All the values in the table below come from calculations, not measurements: WC in SIESTA 5.4.2 was used to work out the volume per atom and transverse speed of sound of 12 crystals that contain lead.

```
crystal    structure  volume per atom (Å³)  transverse speed of sound (km/s)
Pb4SeS3        Pm-3m                26.967                               2.1
SnPb3Te4       Pm-3m                33.311                               1.9
Hg3PbTe4       P-43m                36.627                               1.0
Pb2SeS          R-3m                27.550                               2.0
TiZn2PbO6         R3                11.274                               3.0
Sr2ZrPbO6     P4/mmm                14.768                               3.5
LaSnPb2       P4/mmm                28.749                               1.6
MgPbN2          R-3m                12.774                               3.4
BaPbF6          R-3m                15.817                               1.9
Pb4TeSe3        Cmmm                30.248                               1.9
Pb3Te2S        P-3m1                31.130                               1.9
LaSn2Pb       P4/mmm                27.854                               1.8
```

In most cases, a crystal whose volume per atom is larger has a lower transverse speed of sound. Compare SnPb3Te4 with LaSnPb2. Although SnPb3Te4 has the larger volume per atom of the two (33.311 Å³ and 28.749 Å³), its transverse speed of sound of 1.9 km/s is higher than the 1.6 km/s of LaSnPb2.

The mean transverse speed of sound is 1.7 km/s for the 4 crystals that contain tellurium, and 2.4 km/s for those that do not. Of the crystals in the table, Sr2ZrPbO6 has the highest transverse speed of sound, at 3.5 km/s, and Hg3PbTe4 has the lowest, at 1.0 km/s.